We used VASP with PBEsol to calculate the mean nearest-neighbour distance, band gap and work function of 13 films that contain cadmium, and the table summarizes what came out.

```
crystal              crystal structure                     film  mean nearest-neighbour distance (Å)  band gap (eV)  work function (eV)
CaCd3(111)                           –  13 Å, Ca at the surface                                3.127           0.00                 3.4
Cd5Ag3Au2(11-20)                     –   8 Å, Au at the surface                                2.813           0.00                 4.4
CaCdAu2(110)                   Heusler                    7.3 Å                                2.899           0.00                 3.6
Li2CdAg(100)                         –  11 Å, Ag at the surface                                2.738           0.00                 3.8
BaSrCd2(110)                         –  11 Å, Ba at the surface                                3.391           0.00                 2.5
Mg6CdAg(10-11)                       –   7 Å, Ag at the surface                                2.856           0.00                 3.8
In2Cd(001)                           –   8 Å, In at the surface                                3.189           0.00                 4.1
Cd2NF(11-20)                      R-3m                    5.2 Å                                2.251           0.00                 4.7
Cd3Au3Si2Sn4(10-10)                  –  12 Å, Si at the surface                                2.717           0.00                 4.5
InCd2Au(100)                         –   7 Å, Cd at the surface                                2.935           0.00                 4.2
CdAg(11-20)                          –   8 Å, Ag at the surface                                2.831           0.00                 4.2
MgCdAg2(110)                   Heusler                    7.0 Å                                2.834           0.00                 4.3
Cd2SeS(11-20)                     R-3m                    5.9 Å                                2.690           0.00                 5.0
```

As a rule, though not in every case, the crystals with a larger work function are those with a smaller mean nearest-neighbour distance. In2Cd(001) and CaCdAu2(110) go against this tendency: with a work function of 4.1 eV, In2Cd(001) exceeds CaCdAu2(110) (3.6 eV) in this respect, yet its mean nearest-neighbour distance, 3.189 Å, is larger than that of CaCdAu2(110), 2.899 Å. BaSrCd2(110) stands out with the largest mean nearest-neighbour distance, 3.391 Å, whereas the smallest value, 2.251 Å, is found for Cd2NF(11-20).